Worked example: isotopically pure lattice thermal conductivity at 300 K, shear modulus and mean nearest-neighbour distance of crystals that contain sulfur

The values in the table are not measured but calculated: isotopically pure lattice thermal conductivity at 300 K, shear modulus and mean nearest-neighbour distance for 6 crystals that contain sulfur, obtained with PET-OMAD-S in UPET. The mean atomic mass is not a result of the calculations. It follows directly from the chemical formula.

| crystal | structure | lattice thermal conductivity at 300 K, single isotopes (W/(m K)) | mean atomic mass (u) | shear modulus (GPa) | mean nearest-neighbour distance (Å) |
|---|---|---|---|---|---|
| BaS | rock salt | 6 | 85 | 23.8 | 3.173 |
| SrS | rock salt | 10 | 60 | 32.2 | 2.985 |
| Cs2PtS2 | Immm | 3 | 105 | 17.6 | 2.808 |
| Cd6Te3Se2S | P3m1 | 3 | 104 | 14.1 | 2.664 |
| Mg3HgS4 | P-4m2 | 3 | 50 | 16.7 | 2.457 |
| Zn3CdSeS3 | P3m1 | 10 | 60 | 26.7 | 2.367 |

Of the crystals in the table, SrS has the highest shear modulus, 32.2 GPa, and Cd6Te3Se2S the lowest, 14.1 GPa. Crystals with a higher isotopically pure lattice thermal conductivity at 300 K mostly have a higher shear modulus as well.